# Calculated band gaps of crystals of three elements

In this exercise we work with 9 crystals of three elements, whose band gaps were computed at the PBEsol+D3 level in SIESTA. Before these calculations, all structures were relaxed with a different method, PBE. Unlike the other columns, the mean atomic mass comes from the chemical formula, not from the calculations.

```
crystal           mean atomic mass (u)  band gap (eV)
LaAlO3 (R-3c)                    42.78           3.95
AlGaO3 (R3c)                     28.94           3.51
LaAlO3 (I4/mcm)                  42.78           3.43
LaInO3 (Pnma)                    60.35           2.63
MgZnO2 (R3m)                     30.42           1.51
SrSnO3 (P4/mbm)                  50.87           1.16
Ga2InP3 (Cmc2_1)                 57.86           1.07
Hg6SeS5 (P3m1)                  120.23           0.00
ZnCdO2 (R3m)                     52.45           0.00
```

Among the crystals, 3 contain aluminium. Their mean band gap is 3.63 eV, while that of the others is 1.06 eV. Band gap and mean atomic mass tend to move in opposite directions here, a larger band gap mostly coming with a lower mean atomic mass. LaInO3 runs against this trend. Its band gap is larger than that of SrSnO3 (2.63 eV against 1.16 eV), yet its mean atomic mass is higher (60.35 u against 50.87 u).